## On the Fermi velocity and volume per atom of crystals of space group F-43m

Calculated values of the Fermi velocity and volume per atom are given below for 11 crystals of space group F-43m. They were obtained with PBEsol, using VASP.

```json
[
  {"crystal": "Na2AgSn", "mean Fermi velocity (×10⁵ m/s)": 7.1, "volume per atom (Å³)": 21.711},
  {"crystal": "LiNiRhBi", "mean Fermi velocity (×10⁵ m/s)": 3.8, "volume per atom (Å³)": 14.845},
  {"crystal": "BeFeCoSi", "mean Fermi velocity (×10⁵ m/s)": 3.7, "volume per atom (Å³)": 9.393},
  {"crystal": "NiCuRuMo", "mean Fermi velocity (×10⁵ m/s)": 2.2, "volume per atom (Å³)": 12.829},
  {"crystal": "LiCd2Ge", "mean Fermi velocity (×10⁵ m/s)": 9.1, "volume per atom (Å³)": 19.033},
  {"crystal": "LiMgRhSn", "mean Fermi velocity (×10⁵ m/s)": 7.8, "volume per atom (Å³)": 15.969},
  {"crystal": "ZnNiAuPt", "mean Fermi velocity (×10⁵ m/s)": 4.6, "volume per atom (Å³)": 13.836},
  {"crystal": "CoCuRePb", "mean Fermi velocity (×10⁵ m/s)": 2.5, "volume per atom (Å³)": 14.608},
  {"crystal": "LiMgPtSn", "mean Fermi velocity (×10⁵ m/s)": 9.7, "volume per atom (Å³)": 16.503},
  {"crystal": "MgTaZnRe", "mean Fermi velocity (×10⁵ m/s)": 5.6, "volume per atom (Å³)": 15.682},
  {"crystal": "ScAlCdCu", "mean Fermi velocity (×10⁵ m/s)": 6.4, "volume per atom (Å³)": 16.849}
]
```

At one end of the range lies Na2AgSn, with a volume per atom of 21.711 Å³, and at the other end lies BeFeCoSi, with a volume per atom of 9.393 Å³. Crystals with a larger volume per atom tend to have a higher Fermi velocity as well. Comparison of Na2AgSn with LiMgPtSn shows a departure from this pattern. The volume per atom of Na2AgSn is larger (21.711 Å³ compared with 16.503 Å³), whereas its Fermi velocity is lower (7.1 ×10⁵ m/s compared with 9.7 ×10⁵ m/s).